**Crystals of space group Pm: density of states near the Fermi level, mean nearest-neighbour distance and formation energy**

The following table gathers 11 crystals of space group Pm, together with their density of states near the Fermi level, mean nearest-neighbour distance and formation energy as calculated at the r2SCAN level in the unnamed plane-wave code. Only the mean atomic mass stands apart here, as it is obtained from the formula and not from the calculations.

```
crystal      DOS within 0.2 eV of the Fermi level (states/eV per atom)  mean atomic mass (u)  mean nearest-neighbour distance (Å)  formation energy (eV/atom)
CuAg3Pd2Sn2                                                       0.34                104.68                                 2.78                       -0.15
CuPb3Te2Se2                                                       0.51                137.29                                 2.75                       -0.37
TiNb3Ru5W                                                         0.58                101.58                                 2.61                       -0.32
Nb2PtIrMo4                                                        1.02                119.61                                 2.56                       -0.23
Ta3IrSi4                                                          0.34                105.93                                 2.49                       -0.33
VPdSiGe                                                           0.56                 64.52                                 2.48                       -0.30
PdIr3Si2Ge2                                                       0.25                110.56                                 2.43                       -0.55
NiPd2PtSi4                                                        0.27                 72.37                                 2.37                       -0.54
CoPdSiGe                                                          0.28                 66.52                                 2.33                       -0.36
CoNi3SiGe3                                                        0.30                 60.12                                 2.30                       -0.28
Co2NiPtSi4                                                        0.21                 60.50                                 2.28                       -0.52
```

As for the mean nearest-neighbour distance, the two ends of the range are marked by CuAg3Pd2Sn2 with 2.78 Å and by Co2NiPtSi4 with 2.28 Å. If you plot the mean atomic mass against the mean nearest-neighbour distance, most points follow a rising trend, so a larger mean nearest-neighbour distance usually means a higher mean atomic mass. You can see an exception in CuAg3Pd2Sn2 and Nb2PtIrMo4: CuAg3Pd2Sn2 has the larger mean nearest-neighbour distance of the two, 2.78 Å compared with 2.56 Å, and still its mean atomic mass (104.68 u) is lower than that of Nb2PtIrMo4 (119.61 u).